This table holds calculated formation energy, bulk modulus and shear modulus for 16 crystals that contain arsenic. The calculations used PET-MAD-S 1.6+D3(BJ) and were run in UPET.

```
crystal             formation energy (eV/atom)  bulk modulus (GPa)  shear modulus (GPa)
Al3AsP2 (Cm)                            -0.666                79.2                   46
Ga6SbAsP4 (Pm)                          -0.416                72.2                   44
Al5As3P2 (I-4m2)                        -0.640                74.4                   43
Ga4SbAsP2 (I-4)                         -0.390                68.3                   42
Al5InAs2P4 (Cm)                         -0.600                75.9                   42
Al6As5P (P3m1)                          -0.605                73.2                   41
Al2Ga2SbAs3 (Amm2)                      -0.413                64.9                   37
Y4As2S3 (P-6m2)                         -1.950                70.6                   36
Zn4Ge2SnPbAs8 (C2)                      -0.191                62.9                   35
AlGa3TlAs5 (R3m)                        -0.340                62.3                   34
Al3Sb2As (Imm2)                         -0.328                57.0                   32
In10SbAsP8 (Pm)                         -0.326                63.0                   28
In8As5P3 (R3m)                          -0.360                61.2                   26
In4SbAsP2 (Pmm2)                        -0.293                58.3                   26
In4SbAsP2 (P-4m2)                       -0.294                58.2                   25
In6BAs7 (R3m)                           -0.169                60.1                   24
```

Where the formation energy is higher, the bulk modulus is mostly lower. An exception to this is Al5InAs2P4. Its formation energy (-0.600 eV/atom) is higher than that of Y4As2S3 (-1.950 eV/atom), yet its bulk modulus (75.9 GPa) is higher than the 70.6 GPa of Y4As2S3. The same kind of exception appears when I compare Zn4Ge2SnPbAs8 with Al3Sb2As. The formation energy of Zn4Ge2SnPbAs8 is -0.191 eV/atom and that of Al3Sb2As is -0.328 eV/atom, so Zn4Ge2SnPbAs8 has the higher formation energy. Even so, the bulk modulus of Zn4Ge2SnPbAs8 (62.9 GPa) is higher than that of Al3Sb2As (57.0 GPa). The highest formation energy in the table belongs to In6BAs7 (-0.169 eV/atom), the lowest to Y4As2S3 (-1.950 eV/atom). Not all of these crystals are known to be makeable, and some exist only on paper. Calculations like these do not settle that.